Band gaps for a set of crystals of space group P-4m2

For 6 crystals of space group P-4m2, we calculated the band gaps using r2SCAN+rVV10 as implemented in VASP, and the results are collected here. Before the calculations, the structures were relaxed using PBE. Unlike the other columns, the mean atomic mass follows from the composition.

| crystal | mean atomic mass (u) | band gap (eV) |
|---|---|---|
| Co3Ni3Ru2 | 69.38 | 0.000 |
| Fe2Co3Ni3 | 58.07 | 0.000 |
| Cu2NCl | 44.14 | 0.000 |
| Al2GaInSb4 | 90.69 | 0.676 |
| Hf2TiGeO8 | 50.46 | 1.739 |
| Hf3SnO8 | 65.18 | 2.965 |

The mean atomic mass does not follow the band gap in any obvious way here.